## Calculated work function and density of states near the Fermi level for films that contain gallium

The table below lists work function and density of states near the Fermi level for 6 films that contain gallium. All values were calculated with r2SCAN in GPAW. The crystal structures had been relaxed beforehand with PBE, a different method from the one used here.

| crystal | crystal structure | film | work function (eV) | DOS within 0.2 eV of the Fermi level (states/eV per atom) |
|---|---|---|---|---|
| GaAlSb2(010) | Cm | 11.2 Å | 4.4 | 0.266 |
| LiGa2Ru(110) | Heusler | 8.6 Å | 4.3 | 0.371 |
| GaSe(10-10) | NiAs type | 13.3 Å | 4.9 | 0.340 |
| Al2Ga(001) | Immm | 8.7 Å | 4.0 | 0.434 |
| GaCu3(0001) | P6_3/mmc | 6.4 Å | 4.8 | 0.409 |
| Hf2Ga(101) | I4/mcm | 10.4 Å | 3.7 | 0.842 |

Crystals with a larger work function mostly have a lower density of states near the Fermi level. It is a tendency, not a strict rule. GaSe(10-10) is one case that doesn't fit. Its work function of 4.9 eV is larger than the 4.4 eV of GaAlSb2(010). Its density of states near the Fermi level of 0.340 states/eV per atom is higher than the 0.266 states/eV per atom of GaAlSb2(010). The density of states near the Fermi level ranges from 0.266 states/eV per atom for GaAlSb2(010) to 0.842 states/eV per atom for Hf2Ga(101).